The band gaps shown below were computed for 10 crystals that contain fluorine using r2SCAN in VASP 6.6.1. Structural relaxation had been carried out beforehand with PBEsol, and these structures were used without change. The column for mean atomic mass is derived from the chemical formula rather than from the calculations.

```
crystal,mean atomic mass (u),band gap (eV)
LuSeF (R-3m),91.0,2.018
BaClF (P4/nmm),63.9,5.910
SnPF (P-6m2),56.2,0.000
BaAlS2F (P4/mmm),49.5,0.534
SrClF (half-Heusler),47.4,6.601
NaTlGeF6 (F-43m),46.0,5.794
AgAsF4 (Cmmm),43.1,1.618
SrCaF4 (R-3m),33.9,7.704
K2ZrF6 (C2/c),31.5,6.474
MgFeF4 (Cmmm),26.0,0.000
```

The band gap does not follow the mean atomic mass in any recognizable way across these crystals.